# Point defects in crystals that contain lithium: calculated maximum gap near the Fermi level and maximum atomic spin moment

The table below lists the maximum gap near the Fermi level and maximum atomic spin moment of 14 point defects in crystals that contain lithium, calculated with r2SCAN in VASP 6.6.1. Structures used here had been relaxed beforehand with PBE.

```
crystal	crystal structure	defect	max. gap near the Fermi level (eV)	max. spin moment of an atom (μB)
Li3PO4	Pmn2_1	Si-doped, cell of 32 atoms	6.25	0.2
LiF	rock salt	F vacancy, cell of 31 atoms	6.17	0.0
NaLiCl2O8	Amm2	S-doped, cell of 24 atoms	5.96	0.2
LiMgH3	R3c	Li-on-Mg antisite, cell of 70 atoms	4.47	0.1
Na3LiI4	P-43m	Li vacancy, cell of 31 atoms	4.32	0.1
LiCl	rock salt	Cl vacancy, cell of 53 atoms	4.28	0.0
LiH2N	I-4	Li vacancy (14-fold site), cell of 31 atoms	3.20	0.2
Li8S3O	Pm-3m	P-doped, cell of 48 atoms	2.80	0.3
KLiTe	P4/nmm	As-doped, −1% biaxial strain in the (001) plane, cell of 24 atoms	2.55	0.3
Li2ZrTeO6	R3	Zr vacancy, cell of 39 atoms	2.06	0.6
LiIO3	P6_3	I vacancy, cell of 29 atoms	1.84	0.4
LiNbMnO4	P4_322	Li-on-Mn antisite, cell of 28 atoms	1.42	4.5
LiCrSeS	R3m	Li interstitial, cell of 29 atoms	1.28	3.2
LiMg6GaO8	P4/mmm	Au-doped, cell of 32 atoms	1.05	0.5
```

At the top of the maximum gap near the Fermi level range sits Si-doped Li3PO4 with 6.25 eV. At the bottom is Au-doped LiMg6GaO8 with 1.05 eV. By and large, maximum gap near the Fermi level decreases as maximum atomic spin moment increases across these crystals. One exception: Si-doped Li3PO4 has the larger maximum atomic spin moment (0.2 μB against 0.0 μB for the Cl vacancy in LiCl), yet its maximum gap near the Fermi level (6.25 eV) is larger than that of the Cl vacancy in LiCl (4.28 eV).